The table below lists the density and mean nearest-neighbour distance of 16 crystals of space group Imma, as I calculated them with PET-OMat-S in UPET. Unlike the other columns, the mean atomic mass comes from the formula, not from the calculations.

| crystal | mean atomic mass (u) | density (g/cm³) | mean nearest-neighbour distance (Å) |
|---|---|---|---|
| MgAl2O4 | 20 | 3.53 | 1.86 |
| Si4C | 25 | 2.59 | 2.13 |
| MgV2O4 | 27 | 4.04 | 1.98 |
| Ca2SnO4 | 38 | 4.12 | 2.16 |
| MgZnNi | 49 | 5.62 | 2.59 |
| MnMoN | 55 | 8.27 | 1.98 |
| CaZn2 | 57 | 4.43 | 2.80 |
| MgZnSe2 | 62 | 5.09 | 2.70 |
| TaNbS5 | 62 | 4.11 | 2.35 |
| ScCoRh | 69 | 7.59 | 2.60 |
| TiRu | 74 | 8.37 | 2.61 |
| CoPd | 83 | 10.29 | 2.65 |
| LaAlRu | 89 | 7.32 | 2.74 |
| SrAg2 | 101 | 6.36 | 3.01 |
| TiW | 116 | 11.75 | 2.69 |
| LuFePt | 142 | 14.06 | 2.69 |

Crystals with a larger mean nearest-neighbour distance mostly have a higher mean atomic mass as well. I note CaZn2 and CoPd as one departure from the rule. The mean nearest-neighbour distance of CaZn2 (2.80 Å) is larger than that of CoPd (2.65 Å), and still its mean atomic mass, 57 u, is lower than 83 u. The mean nearest-neighbour distance ranges from 1.86 Å for MgAl2O4 to 3.01 Å for SrAg2. I would point to MgZnSe2 and TiW, whose mean nearest-neighbour distance is 2.70 Å and 2.69 Å, nearly the same, while the mean atomic mass is 62 u for MgZnSe2 and 116 u for TiW.